## The net spin moment per atom, lattice parameter c and volume per atom of crystals of space group P6_3/mcm that contain bismuth

Calculations with PBE in VASP give the net spin moment per atom, lattice parameter c and volume per atom of the 7 crystals of space group P6_3/mcm that contain bismuth listed below.

| crystal | net moment per atom (μB) | c (Å) | volume per atom (Å³) |
|---|---|---|---|
| La3MnBi5 | 0.384 | 6.612 | 30.29 |
| Sc5MnBi3 | 0.049 | 6.038 | 22.86 |
| Hf2Mn3CuBi3 | 1.103 | 5.894 | 19.98 |
| Hf5FeBi3 | 0.000 | 5.841 | 22.00 |
| Hf5CoBi3 | 0.000 | 5.805 | 21.75 |
| Ta5FeBi3 | 0.000 | 5.555 | 19.93 |
| Mn5CuBi3 | 1.893 | 5.552 | 18.48 |

In general, the volume per atom is larger where the lattice parameter c is larger, though not in every case. The tendency does not hold for Hf2Mn3CuBi3 and Hf5FeBi3. The lattice parameter c of Hf2Mn3CuBi3 is larger (5.894 Å against 5.841 Å), but its volume per atom is smaller (19.98 Å³ against 22.00 Å³). The largest lattice parameter c belongs to La3MnBi5 (6.612 Å), the smallest lattice parameter c to Mn5CuBi3 (5.552 Å).